Here are 7 sheets that contain chlorine. Their energy above the bulk and mean nearest-neighbour distance were calculated with r2SCAN+rVV10 in the unnamed code.

| crystal | form | energy above the bulk (J/m²) | mean nearest-neighbour distance (Å) |
|---|---|---|---|
| MnCrAl2Cl4O4 | single layer | 0.239 | 2.0271 |
| Ti2BrN2Cl | single layer | 0.246 | 2.1719 |
| MnCl3 | single layer | 0.152 | 2.2701 |
| CrCl3 | single layer | 0.206 | 2.3460 |
| Sc2CCl2 | 2 layers | 0.251 | 2.4310 |
| TiAsCl | 3 layers | 0.323 | 2.5050 |
| LiBiBr2Cl2 | single layer | 0.228 | 2.6696 |

There is no clear relation between the mean nearest-neighbour distance and the energy above the bulk in this table.